Here we collect 18 crystals of three elements together with their band gap, volume per atom and elastic constant C12. Every value was calculated with PBEsol, using VASP 6.6.1.

```
crystal            band gap (eV)  volume per atom (Å³)  C12 (GPa)
TaWC2 (P4/mmm)              0.00                10.607     350.94
LiTlGe (P6_3mc)             0.00                21.674      42.36
Li2AgGe (Heusler)           0.00                14.538      51.67
Ti2CuAg (P4mm)              0.00                15.106     110.95
InNiSb2 (P-4m2)             0.00                27.374      58.77
Hg6SeS5 (P3m1)              0.00                26.083      51.16
In3NiPd (P3m1)              0.00                18.519      86.29
Ti3Cu2Mo (P4/mmm)           0.00                14.484     133.79
Ta2Al3Pt (R-3m)             0.00                15.307      97.85
Zr2RuN (P6_3/mmc)           0.00                14.781     115.68
Li2AlPt (F-43m)             0.00                13.454      78.41
Ag3SBr (R3)                 0.60                21.133      57.86
ScIn2N3 (P3m1)              0.68                15.051     109.23
Zn2CdSe3 (P3m1)             0.72                24.254      42.38
Na7AgO4 (R-3m)              0.96                20.188      29.97
CaZn3O4 (I-42m)             1.45                12.961     114.92
ZnIn2S4 (P-42m)             1.46                23.375      33.87
K2AlF5 (P4/mmm)             6.58                16.131       5.15
```

- The elastic constant C12 is highest for TaWC2, at 350.94 GPa, and lowest for K2AlF5, at 5.15 GPa.
- If we compare two crystals, the one with the higher elastic constant C12 will in most cases have the smaller volume per atom.
- InNiSb2 and K2AlF5 go against the tendency. Although the elastic constant C12 of InNiSb2 is higher (58.77 GPa versus 5.15 GPa), its volume per atom is larger than that of K2AlF5 (27.374 Å³ versus 16.131 Å³).